## Estimated Vickers hardness and transverse speed of sound of crystals that contain arsenic

The table below gives estimated Vickers hardness and transverse speed of sound for 11 crystals that contain arsenic, calculated with SevenNet-l3i5+D3(BJ) using SevenNet 0.13.0.

```json
[
  {"crystal": "GaIn5Sb5As", "structure": "Cm", "estimated Vickers hardness (GPa)": 2.02, "transverse speed of sound (km/s)": 1.5},
  {"crystal": "GaIn5Sb3As3", "structure": "Cm", "estimated Vickers hardness (GPa)": 2.45, "transverse speed of sound (km/s)": 1.7},
  {"crystal": "GaIn5SbAs5", "structure": "Cm", "estimated Vickers hardness (GPa)": 3.00, "transverse speed of sound (km/s)": 1.9},
  {"crystal": "In3As2P", "structure": "C2", "estimated Vickers hardness (GPa)": 3.79, "transverse speed of sound (km/s)": 2.2},
  {"crystal": "Al2GaInSbAs3", "structure": "Cm", "estimated Vickers hardness (GPa)": 3.70, "transverse speed of sound (km/s)": 2.3},
  {"crystal": "In2AsP", "structure": "P-4m2", "estimated Vickers hardness (GPa)": 4.22, "transverse speed of sound (km/s)": 2.3},
  {"crystal": "Ga5SbAs2P2", "structure": "Imm2", "estimated Vickers hardness (GPa)": 4.49, "transverse speed of sound (km/s)": 2.4},
  {"crystal": "AlGa4As4P", "structure": "Cm", "estimated Vickers hardness (GPa)": 4.61, "transverse speed of sound (km/s)": 2.5},
  {"crystal": "Ga2AsP", "structure": "P-4m2", "estimated Vickers hardness (GPa)": 5.22, "transverse speed of sound (km/s)": 2.7},
  {"crystal": "Al5SbAs2P2", "structure": "Imm2", "estimated Vickers hardness (GPa)": 4.64, "transverse speed of sound (km/s)": 3.0},
  {"crystal": "B5SbAs2P2", "structure": "Imm2", "estimated Vickers hardness (GPa)": 10.83, "transverse speed of sound (km/s)": 3.9}
]
```

As a rule, the estimated Vickers hardness is higher where the transverse speed of sound is higher. This is a tendency, not a strict law. Al2GaInSbAs3 and In3As2P are an example where the tendency fails: the transverse speed of sound of Al2GaInSbAs3 is higher (2.3 km/s against 2.2 km/s), and still its estimated Vickers hardness, 3.70 GPa, is lower than the 3.79 GPa found for In3As2P.